### Crystals that contain aluminium: formation energy and mean nearest-neighbour distance

Using GPAW 26.7.0, the formation energy and mean nearest-neighbour distance were calculated at the PBE level for 16 crystals that contain aluminium, and the values are summarised in the following table. Unlike the other columns, the mean atomic mass is obtained from the formula rather than from the calculations.

```
crystal      structure  formation energy (eV/atom)  mean atomic mass (u)  mean nearest-neighbour distance (Å)
LuAlO3          I4/mcm                     -3.1371                    50                                 1.97
LaAl2BiO6           R3                     -2.6365                    50                                 2.02
La2LuAlO6           R3                     -3.1651                    58                                 2.09
ZrTaAlC3          C2/m                     -0.3556                    56                                 2.22
AlCo4Si          P-6m2                     -0.2441                    48                                 2.34
Al4CoNi         P4/nmm                     -0.3650                    38                                 2.46
ScAlGa2As4          Pc                     -0.4663                    64                                 2.51
Al2InSbAs2        P3m1                     -0.2931                    73                                 2.54
AlGa4Sb3As2       Imm2                     -0.2365                    82                                 2.56
ScAl6Cu6          Immm                     -0.3417                    45                                 2.58
Al5Ga3Au4        P-42m                     -0.3573                    94                                 2.63
TiAl12            Im-3                     -0.0781                    29                                 2.77
Ta3Al5            Pmmm                     -0.2228                    85                                 2.78
BaLaAl8           Cmmm                     -0.2926                    49                                 2.81
BaSrAl8           Cmmm                     -0.2350                    44                                 2.84
Zr2Al3In3        P-4m2                     -0.2623                    76                                 3.01
```

The mean nearest-neighbour distance and the formation energy broadly increase together across the table. The comparison of Al5Ga3Au4 with AlCo4Si runs counter to this trend. Although Al5Ga3Au4 has the larger mean nearest-neighbour distance of the two (2.63 Å against 2.34 Å), its formation energy is lower (-0.3573 eV/atom against -0.2441 eV/atom). The largest mean nearest-neighbour distance in the table is that of Zr2Al3In3 (3.01 Å), and the smallest is that of LuAlO3 (1.97 Å).